# Density of states near the Fermi level and formation energy of crystals of space group Pm

Using r2SCAN in GPAW, we computed the density of states near the Fermi level and formation energy of 9 crystals of space group Pm. The table summarizes what came out. The mean atomic mass in the table is not a calculated result. It follows directly from the formula. The calculations cover structures regardless of whether they can be made. Some of these crystals exist only on paper.

```
crystal     mean atomic mass (u)  DOS within 0.2 eV of the Fermi level (states/eV per atom)  formation energy (eV/atom)
Si2Ge3Pb2C                    88                                                       0.09                       0.390
Fe3CoB4                       34                                                       0.57                      -0.211
V2Co3PtSi2                    66                                                       0.61                      -0.223
Pt2Te3Se                     142                                                       0.31                      -0.430
Pd3PtGe4                     101                                                       0.25                      -0.451
PdPt3Ge4                     123                                                       0.24                      -0.480
Hf2V2Si3Ge                    77                                                       0.49                      -0.507
Al4CoNiPt2                    77                                                       0.29                      -0.758
Ta2WCN2                       98                                                       0.13                      -0.769
```

No clear trend links mean atomic mass to formation energy in this set of crystals. Group the rows into the 3 crystals that contain silicon and the rest. The first group has a mean formation energy of -0.113 eV/atom, the second a mean of -0.516 eV/atom.